Using UPET at the PET-OMat-S level, we computed the density and volume per atom of 10 crystals of two elements. The table collects these results. No calculation is behind the mean atomic mass. The formula of each crystal determines it.

| crystal | structure | density (g/cm³) | volume per atom (Å³) | mean atomic mass (u) |
|---|---|---|---|---|
| MgTi | P4/mmm | 3.11 | 19.3 | 36.1 |
| YAl4 | Imma | 3.43 | 19.1 | 39.4 |
| CrO2 | P4_2nm | 4.66 | 10.0 | 28.0 |
| Co2P | Pnma | 7.70 | 10.7 | 49.6 |
| Al2Pt | antifluorite | 7.82 | 17.6 | 83.0 |
| Zn2Cu3 | Immm | 8.40 | 12.7 | 64.3 |
| CoNi | P4/nmm | 9.04 | 10.8 | 58.8 |
| GaMo3 | Cmmm | 9.46 | 15.7 | 89.4 |
| Ni3Sb | P6_3/mmc | 9.60 | 12.9 | 74.5 |
| HgO | CsCl type | 12.93 | 13.9 | 108.3 |

Compare the mean atomic mass with the density: where one is higher, the other is usually higher too. Compare Al2Pt with CoNi. Although Al2Pt has the higher mean atomic mass of the two (83.0 u against 58.8 u), its density of 7.82 g/cm³ is lower than the 9.04 g/cm³ of CoNi.

Al2Pt ends up less dense than CoNi even with the heavier atoms. The volume per atom settles it: 17.6 Å³ for Al2Pt against 10.8 Å³ for CoNi. Since density is just mean atomic mass divided by volume per atom, that difference in volume is the whole reason. The density ranges from 3.11 g/cm³ for MgTi to 12.93 g/cm³ for HgO.